### Data memo: lattice parameter b, lattice parameter a and transverse speed of sound of crystals of space group Fmmm

Below are calculated values of lattice parameter b, lattice parameter a and transverse speed of sound for 10 crystals of space group Fmmm. All calculations used EAM in LAMMPS.

| crystal | b (Å) | a (Å) | transverse speed of sound (km/s) |
|---|---|---|---|
| Ta6W | 4.64 | 3.2713 | 2.1 |
| AgW2 | 4.56 | 3.1477 | 2.3 |
| Ta2Mo | 4.58 | 3.2483 | 2.3 |
| Ta3Mo2 | 4.58 | 3.2285 | 2.4 |
| Fe4Ni | 3.94 | 2.9468 | 2.6 |
| TaW4 | 4.51 | 3.1804 | 2.7 |
| Ti2W5 | 4.53 | 3.1593 | 2.7 |
| TiW6 | 4.50 | 3.1631 | 2.8 |
| TiMo4 | 4.50 | 3.1540 | 3.3 |
| WMo6 | 4.46 | 3.1540 | 3.4 |

Most crystals with a higher transverse speed of sound show a smaller lattice parameter b. Compare TiW6 and Fe4Ni. The transverse speed of sound is 2.8 km/s for TiW6 and 2.6 km/s for Fe4Ni, and the lattice parameter b is 4.50 Å for TiW6 and 3.94 Å for Fe4Ni. The crystal with the higher transverse speed of sound thus has the larger lattice parameter b, against the tendency.